### Calculated mean nearest-neighbour distance, elastic constant C12 and elastic constant C13 for crystals of three elements

Calculated with PBE in the unnamed code, the mean nearest-neighbour distance, elastic constant C12 and elastic constant C13 of 6 crystals of three elements are collected in the table below.

| crystal | structure | mean nearest-neighbour distance (Å) | C12 (GPa) | C13 (GPa) |
|---|---|---|---|---|
| Cd2SeS | P4/mmm | 2.8103 | 49 | 44 |
| In2AsP | P3m1 | 2.6152 | 38 | 27 |
| CoPtSi4 | R-3m | 2.3413 | 111 | 131 |
| GeSn3C2 | I-4m2 | 2.3190 | 54 | 60 |
| Sc2InN3 | I4/mmm | 2.2334 | 68 | 117 |
| TiMoN2 | P6_3/mmc | 2.1544 | 177 | 153 |

The largest mean nearest-neighbour distance in the table belongs to Cd2SeS (2.8103 Å), the smallest to TiMoN2 (2.1544 Å). Mean nearest-neighbour distance and elastic constant C12 tend to move in opposite directions here: a higher elastic constant C12 mostly comes with a smaller mean nearest-neighbour distance. Not every pair follows this. For Cd2SeS, the elastic constant C12 is higher than for In2AsP (49 GPa against 38 GPa), but the mean nearest-neighbour distance is larger (2.8103 Å against 2.6152 Å).